## Crystals that contain cadmium: density of states near the Fermi level and degree of spin polarisation near the Fermi level

This table collects calculated values for 9 crystals that contain cadmium. The properties shown are density of states near the Fermi level and degree of spin polarisation near the Fermi level, and every value comes from PBEsol calculations in VASP. These results say nothing about whether each crystal can be made in practice. A few of them exist only on paper.

```
crystal	structure	DOS within 0.2 eV of the Fermi level (states/eV per atom)	degree of spin polarisation (%)
CrCdTeSe	R3m	0.501	100.00
Mn2CdPdSb2	R3m	0.517	38.94
Mn2CdNi4Si	R-3m	0.631	17.20
Ca2CdNiO6	P4/mmm	0.675	61.95
CdCoO3	cubic perovskite	0.764	78.94
CdCo3N	Pm-3m	0.963	48.14
CdNiPd2	Pmm2	0.988	41.13
PrCdAu2	Heusler	2.678	75.31
NdCd	CsCl type	4.187	86.44
```

Of all the crystals in the table, NdCd has the highest density of states near the Fermi level, at 4.187 states/eV per atom, and CrCdTeSe has the lowest density of states near the Fermi level, at 0.501 states/eV per atom. The density of states near the Fermi level and the degree of spin polarisation near the Fermi level show no clear connection in these results.